Results for crystals that contain platinum, elastic constant C12 and minimum optical phonon frequency

I calculated the elastic constant C12 and minimum optical phonon frequency of 10 crystals that contain platinum with PET-MAD-S 1.6 in UPET. The results are in the table.

<table>
<tr><th>crystal</th><th>C12 (GPa)</th><th>min. optical phonon at Γ (cm⁻¹)</th></tr>
<tr><td>HgPtAs2 (R3m)</td><td>96</td><td>25.7</td></tr>
<tr><td>LaYPt4Ge4 (P4mm)</td><td>79</td><td>31.6</td></tr>
<tr><td>Cd3Pt2Sn (R3m)</td><td>84</td><td>42.0</td></tr>
<tr><td>InPt6Sb (P4/mmm)</td><td>146</td><td>61.2</td></tr>
<tr><td>TiAl2Pt (P3m1)</td><td>93</td><td>85.5</td></tr>
<tr><td>PtRhMo6 (P4/mmm)</td><td>210</td><td>86.3</td></tr>
<tr><td>Ti2AlPt (P3m1)</td><td>125</td><td>87.9</td></tr>
<tr><td>Hf4PdPt3Ge4 (P-43m)</td><td>127</td><td>88.2</td></tr>
<tr><td>Al4CuPt (R-3m)</td><td>77</td><td>96.1</td></tr>
<tr><td>ZrPtGe (half-Heusler)</td><td>117</td><td>179.3</td></tr>
</table>

The minimum optical phonon frequency is highest for ZrPtGe (179.3 cm⁻¹) and lowest for HgPtAs2 (25.7 cm⁻¹). Across these crystals, the elastic constant C12 says little about the minimum optical phonon frequency.